Results for crystals of space group C2 that contain phosphorus: density, volume per atom and formation energy

Listed below are the density, volume per atom and formation energy of 16 crystals of space group C2 that contain phosphorus, as calculated with r2SCAN using the unnamed plane-wave code. The column for the mean atomic mass contains no calculated results, since this quantity is determined by the formula.

| crystal | density (g/cm³) | mean atomic mass (u) | volume per atom (Å³) | formation energy (eV/atom) |
|---|---|---|---|---|
| Cd2Ge2Sb3P | 5.5 | 95.79 | 29.0 | −0.034 |
| Mg2Ge2Sb3P | 4.3 | 73.77 | 28.8 | −0.185 |
| ScPSe2S2 | 3.3 | 49.67 | 25.2 | −0.912 |
| Zn2Sn2As3P | 5.3 | 77.99 | 24.6 | −0.265 |
| Cd2Ge2As3P | 5.3 | 78.23 | 24.5 | −0.157 |
| Mg2Ge2As3P | 3.9 | 56.20 | 24.0 | −0.371 |
| Zn2Sn2AsP3 | 4.8 | 67.00 | 23.2 | −0.269 |
| Cd2SiGeAs2P2 | 4.8 | 67.17 | 23.2 | −0.200 |
| AlGa2In3P6 | 4.2 | 58.06 | 22.9 | −0.464 |
| Mg2Ge2AsP3 | 3.3 | 45.21 | 22.7 | −0.390 |
| AlGaP2S8 | 2.5 | 34.59 | 22.7 | −0.571 |
| Al4GaInAs2P4 | 3.6 | 47.18 | 22.1 | −0.608 |
| Al2Ga3InP6 | 3.7 | 46.98 | 21.2 | −0.562 |
| Ga4Cu2P2Se3S | 4.9 | 61.41 | 20.7 | −0.572 |
| Ga3InB2P6 | 4.2 | 44.29 | 17.7 | −0.331 |
| AlGaP2O8 | 2.8 | 23.89 | 14.3 | −2.580 |

In general, a higher mean atomic mass is accompanied by a higher formation energy. This trend is not followed by Ga4Cu2P2Se3S and Ga3InB2P6. For Ga4Cu2P2Se3S, the mean atomic mass is 61.41 u and the formation energy is −0.572 eV/atom, while for Ga3InB2P6 they are 44.29 u and −0.331 eV/atom. Thus the mean atomic mass of Ga4Cu2P2Se3S is higher, but its formation energy is lower. The formation energy is highest for Cd2Ge2Sb3P (−0.034 eV/atom) and lowest for AlGaP2O8 (−2.580 eV/atom). Averaged over the 5 crystals that contain aluminium, the formation energy is −0.957 eV/atom. For the other crystals, the average is −0.335 eV/atom.